We begin with a table of 17 bromine-doped crystals, giving the distance to the site's neighbours and substitution energy of each as calculated with SevenNet-l3i5 in the program SevenNet 0.13.0.

| crystal | crystal structure | defect | mean distance to neighbours (Å) | substitution energy (eV) |
|---|---|---|---|---|
| Ba2AgIO6 | Fm-3m | Br-doped, cell of 40 atoms | 1.8906 | 3.575 |
| Mg2SeS | P3m1 | Br-doped, cell of 32 atoms | 2.7304 | 0.047 |
| CuBS2 | I-42d | Br-doped, cell of 32 atoms | 2.2753 | 0.974 |
| Na3Ag2Cl5 | R-3m | Br-doped, cell of 30 atoms | 2.9393 | 0.444 |
| Ag2HgGeTe3S | Cm | Br-doped, cell of 32 atoms | 2.9779 | -0.334 |
| ZnCd5Te5Se | P3m1 | Br-doped, cell of 36 atoms | 3.0092 | -0.468 |
| ZnS | wurtzite | Br-doped, cell of 36 atoms | 2.6462 | 0.335 |
| GaInSeS | – | Br-doped, sheet, cell of 36 atoms | 2.8044 | -0.176 |
| GeBi2Te2S2 | – | Br-doped, sheet, cell of 28 atoms | 3.1772 | -0.043 |
| LiTaO3 | Cmcm | Br-doped, cell of 30 atoms | 2.7230 | 3.073 |
| LaTe | rock salt | Br-doped, cell of 32 atoms | 3.1542 | 0.427 |
| MgZnO2 | P3m1 | Br-doped, cell of 36 atoms | 2.5119 | 2.402 |
| PbTe | rock salt | Br-doped, cell of 32 atoms | 3.3506 | -0.663 |
| CsCl | CsCl type | Br-doped, cell of 32 atoms | 3.7092 | 0.262 |
| MgO2 | Pa-3 | Br-doped, cell of 48 atoms | 1.8657 | 2.579 |
| CuI | zinc blende | Br-doped, cell of 32 atoms | 2.5676 | -0.084 |
| GaN | zinc blende | Br-doped, cell of 32 atoms | 2.4215 | 3.198 |

Crystals with a larger distance to the site's neighbours tend, on the whole, to have a lower substitution energy. This does not hold for every pair. Although the distance to the site's neighbours of Br-doped Na3Ag2Cl5 (2.9393 Å) is larger than that of Br-doped CuI (2.5676 Å), the substitution energy of Br-doped Na3Ag2Cl5 is higher: 0.444 eV against -0.084 eV. The 4 crystals that contain oxygen have a mean substitution energy of 2.907 eV, while the others average 0.301 eV. Of all the crystals listed, Br-doped Ba2AgIO6 has the highest substitution energy (3.575 eV) and Br-doped PbTe the lowest (-0.663 eV). All defects are taken as neutral, with energies referred to atoms exchanged with the pure elements.